For 8 crystals of three elements, the minimum direct gap and electronic permittivity were calculated with r2SCAN+D4, using the unnamed plane-wave code. The results are collected in the table that follows. The atomic positions and cell shapes come from a prior relaxation at the r2SCAN level. The mean atomic mass is included for reference. It depends only on the formula and not on any calculation.

\begin{tabular}{lrrrr}
\hline
crystal & structure & minimum direct gap (eV) & electronic relative permittivity & mean atomic mass (u) \\
\hline
BiBrO & Pnma & 3.31 & 5.7 & 101.63 \\
In2TeS & Pmn2\_1 & 1.59 & 9.8 & 97.32 \\
BeCd2Se3 & Cc & 1.78 & 6.3 & 78.46 \\
CaMg3Se4 & Cm & 3.19 & 4.1 & 53.61 \\
MgZn4O5 & C2/m & 2.41 & 4.3 & 36.58 \\
CuPN2 & I-42d & 2.37 & 6.1 & 30.63 \\
MgZnO2 & P3m1 & 3.00 & 3.7 & 30.42 \\
AlPO4 & I-4 & 6.50 & 2.1 & 20.33 \\
\hline
\end{tabular}

- Among these crystals, AlPO4 has the largest minimum direct gap, at 6.50 eV, and In2TeS the smallest, at 1.59 eV.
- Broadly speaking, electronic permittivity and minimum direct gap move in opposite directions in this table.
- The tendency does not hold everywhere. For BiBrO, the electronic permittivity is 5.7, above the 3.7 of MgZnO2, but the minimum direct gap of BiBrO, 3.31 eV, is larger than that of MgZnO2, 3.00 eV.
- Separating out the 4 crystals that contain oxygen gives an average minimum direct gap of 3.81 eV for this group and 2.23 eV for all others.